Here we look at 6 crystals of space group Pnnm. The table shows their maximum zone-centre phonon frequency without LO shift, lattice parameter a, minimum optical phonon frequency and density. We calculated these values with PBEsol, using SIESTA.

```
crystal,"max. phonon at Γ, no LO shift (cm⁻¹)",a (Å),min. optical phonon at Γ (cm⁻¹),density (g/cm³)
FeS2,484.82,4.3952,210,5.047
SiC,965.80,5.1071,193,3.037
FeSe2,318.11,4.8050,144,7.213
NiAs2,296.52,4.7844,114,7.091
SnC,986.33,5.9037,83,6.569
PtGe2,249.48,5.8186,66,10.617
```

Now compare the minimum optical phonon frequency with the lattice parameter a. Crystals with a higher minimum optical phonon frequency mostly have a smaller lattice parameter a. This is a tendency, not a strict rule. The trend has exceptions, and SiC and NiAs2 are one example. SiC has a higher minimum optical phonon frequency than NiAs2 (193 cm⁻¹ versus 114 cm⁻¹). Still, the lattice parameter a of SiC is larger (5.1071 Å versus 4.7844 Å). Let us start with the lattice parameter a. SnC has the largest lattice parameter a in the table, at 5.9037 Å. FeS2 has the smallest, at 4.3952 Å.